Point defects in crystals that contain germanium: change in volume per atom and distance to the site's neighbours

This page collects calculated change in volume per atom and distance to the site's neighbours for 14 point defects in crystals that contain germanium. The calculations used SevenNet-0 as implemented in SevenNet.

| crystal | crystal structure | defect | change in volume (%) | mean distance to neighbours (Å) |
|---|---|---|---|---|
| GeO2 | P3_221 | 5.56% N | 0.838 | 1.8245 |
| Si3GeO8 | C2/m | 4.17% N | 0.532 | 1.8595 |
| SiGe2C | P3m1 | Al-doped, cell of 36 atoms | -0.159 | 2.1033 |
| GeS2 | I-42d | Si-doped, cell of 48 atoms | -0.583 | 2.1488 |
| GeSn4C3 | P-43m | 6.25% Ga | -1.642 | 2.1855 |
| Si3Ge2 | R3m | 16.7% B | -7.316 | 2.1856 |
| Si3Ge4Pb | Amm2 | Fe-doped, cell of 32 atoms | -4.536 | 2.2539 |
| Si2Ge | P-3m1 | Ga-doped, +1% biaxial strain in the (0001) plane, cell of 24 atoms | 0.013 | 2.4196 |
| Co3Ge2 | P-6m2 | As-doped, cell of 30 atoms | 1.161 | 2.4482 |
| SiGe4C | P3m1 | Al-doped, cell of 24 atoms | 0.447 | 2.4549 |
| NiPdGe2 | P2_1/m | 6.25% Ga | -0.040 | 2.6129 |
| LaIrGe3 | I4mm | 16.7% Ga | 0.068 | 2.6288 |
| Cu3Ge | P6_3/mmc | Ag-doped, cell of 24 atoms | 2.419 | 2.7177 |
| Ti9WGe6 | Amm2 | Si-doped, cell of 32 atoms | -0.281 | 2.7233 |

Knowing the distance to the site's neighbours of a crystal in this table says little about its change in volume per atom. With a distance to the site's neighbours of 2.1855 Å for GeSn4C3 with 6.25% Ga and 2.1856 Å for Si3Ge2 with 16.7% B, the two are close in distance to the site's neighbours, yet their changes in volume per atom differ clearly: -1.642 % against -7.316 %. The distance to the site's neighbours is largest for Si-doped Ti9WGe6 and smallest for GeO2 with 5.56% N, with values of 2.7233 Å and 1.8245 Å.